Calculated maximum gap near the Fermi level and distance to the site's neighbours for point defects in crystals that contain iodine

For 11 point defects in crystals that contain iodine, the table reports the maximum gap near the Fermi level and distance to the site's neighbours, computed at the PBE level in GPAW.

| crystal | crystal structure | defect | max. gap near the Fermi level (eV) | mean distance to neighbours (Å) |
|---|---|---|---|---|
| LiI | wurtzite | Br-doped, cell of 36 atoms | 4.36 | 2.601 |
| SrI2 | Pnma | Te-doped, cell of 24 atoms | 2.80 | 3.315 |
| K2IBr | P4/mmm | S-doped, cell of 32 atoms | 2.59 | 3.529 |
| KIO4 | I4_1/a | S-doped, cell of 24 atoms | 2.56 | 1.495 |
| BaI2 | P-62m | 8.33% Se | 2.06 | 3.251 |
| GeSnI4 | – | 16.7% Ag, sheet | 1.95 | 3.095 |
| InTeI | – | 25% Sb, sheet | 1.43 | 2.940 |
| PbIF | – | Au-doped, sheet, cell of 24 atoms | 1.21 | 2.804 |
| HfIN | – | Se-doped, sheet, cell of 24 atoms | 0.94 | 3.345 |
| BiTeI | – | 8.33% Si, sheet | 0.55 | 2.952 |
| LiGaAsI | R3m | 25% Cd | 0.45 | 2.846 |

The distance to the site's neighbours does not follow the maximum gap near the Fermi level in any evident way within this set. A similar maximum gap near the Fermi level does not imply a similar distance to the site's neighbours: S-doped K2IBr (2.59 eV, 3.529 Å) and S-doped KIO4 (2.56 eV, 1.495 Å) are an example. Values of the maximum gap near the Fermi level lie between 0.45 eV, for LiGaAsI with 25% Cd, and 4.36 eV, for Br-doped LiI.